The following table gives calculated values for the maximum atomic spin moment and formation energy of 11 crystals that contain bromine. The calculations were carried out in GPAW 26.7.0 with PBE+D3(BJ).

```
crystal     structure  max. spin moment of an atom (μB)  formation energy (eV/atom)
Fe2PBr           P4mm                             2.141                     -0.0642
Sr2CoBr2O2     I4/mmm                             2.037                     -2.0712
VTeBrCl          Imm2                             1.752                     -0.7230
VSBrCl           Imm2                             1.239                     -0.8909
VPBr             P3m1                             0.909                     -0.4193
Ni2PBr2Cl        Pmm2                             0.809                     -0.3675
Ti2Br3Cl3          Cm                             0.740                     -1.5799
NbVAs2Br2          Cm                             0.719                     -0.4245
RhRuBr6         P-31m                             0.672                     -0.5281
CoRuBr6         P-31m                             0.643                     -0.5203
VPBr           P6_3mc                             0.311                     -0.4275
```

For the crystals listed, maximum atomic spin moment and formation energy appear to be unrelated. The maximum atomic spin moment ranges from 0.311 μB for VPBr (P6_3mc) to 2.141 μB for Fe2PBr.